## Density and mean nearest-neighbour distance of crystals that contain silver

Using PET-OMat-S in UPET 0.3.1, we calculated the density and mean nearest-neighbour distance of 10 crystals that contain silver, and the results are listed below. The mean atomic mass is not a calculated result. It follows directly from the formula.

| crystal | structure | density (g/cm³) | mean atomic mass (u) | mean nearest-neighbour distance (Å) |
|---|---|---|---|---|
| TaAgIr2 | Heusler | 17.5 | 168.31 | 2.7503 |
| Rb2InAgCl6 | Fm-3m | 3.4 | 60.63 | 2.8079 |
| CdAg | P4/mmm | 9.4 | 110.14 | 2.9941 |
| Cs2InAgCl6 | Fm-3m | 3.8 | 70.12 | 2.8291 |
| Sc2ZrNbAg4 | Pmm2 | 7.5 | 88.19 | 2.9264 |
| Ag4SbAs | P4mm | 8.5 | 104.69 | 2.7845 |
| Cu2Ag | P-3m1 | 9.3 | 78.32 | 2.5929 |
| YAgGe | P-62m | 7.1 | 89.80 | 2.8245 |
| InAgSeS | P3m1 | 6.4 | 83.43 | 2.7640 |
| InCd2Ag4Pd | R-3m | 9.6 | 109.69 | 2.8602 |

Of all entries, TaAgIr2 has the highest density at 17.5 g/cm³, and Rb2InAgCl6 has the lowest density at 3.4 g/cm³. There is a general tendency for the mean atomic mass to be higher in crystals whose density is higher.

Exceptions exist. Take Cu2Ag: its density, 9.3 g/cm³, is higher than that of YAgGe, 7.1 g/cm³. Yet its mean atomic mass, 78.32 u, is lower than that of YAgGe, 89.80 u. Comparing YAgGe and Cu2Ag, YAgGe has heavier atoms but still ends up less dense. The roomier packing of YAgGe (20.949 Å³ per atom, versus 14.000 Å³) is what does it, since density is mean atomic mass divided by volume per atom.